**Calculated Young's modulus, transverse speed of sound, Poisson's ratio and longitudinal speed of sound of crystals that contain germanium**

Using LAMMPS, rigid-ion Morse calculations were carried out for 10 crystals that contain germanium. The table holds their calculated Young's modulus, transverse speed of sound, Poisson's ratio and longitudinal speed of sound.

```
crystal              Young's modulus (GPa)  transverse speed of sound (km/s)  Poisson's ratio  longitudinal speed of sound (km/s)
ZrGeO4 (P4/nbm)                     253.00                             3.944           0.3389                                7.99
Si2GeSnO8 (P-1)                     354.24                             5.009           0.2844                                9.13
GeO2 (C2/m)                         287.50                             4.374           0.2841                                7.96
Zn4SiGeO8 (I-4)                     112.63                             2.884           0.3630                                6.22
SiGe2SnO8 (P-1)                     366.60                             4.907           0.2738                                8.79
Li2Sc2SiGe3O12 (P1)                 142.18                             3.893           0.2540                                6.78
Ba2SiGeO6 (P2_1)                     48.12                             2.024           0.2811                                3.67
SrCoGe2O6 (C2/c)                    101.88                             2.824           0.2995                                5.28
ZrSi2GeO8 (C2/m)                    348.99                             5.182           0.3008                                9.71
Mg2Zn2SiGeO8 (Imm2)                 235.20                             4.327           0.2827                                7.86
```

A higher transverse speed of sound tended to go with a higher longitudinal speed of sound. GeO2 and ZrGeO4 went against this tendency. GeO2 had the higher transverse speed of sound (4.374 km/s against 3.944 km/s), yet its longitudinal speed of sound (7.96 km/s) was lower than that of ZrGeO4 (7.99 km/s).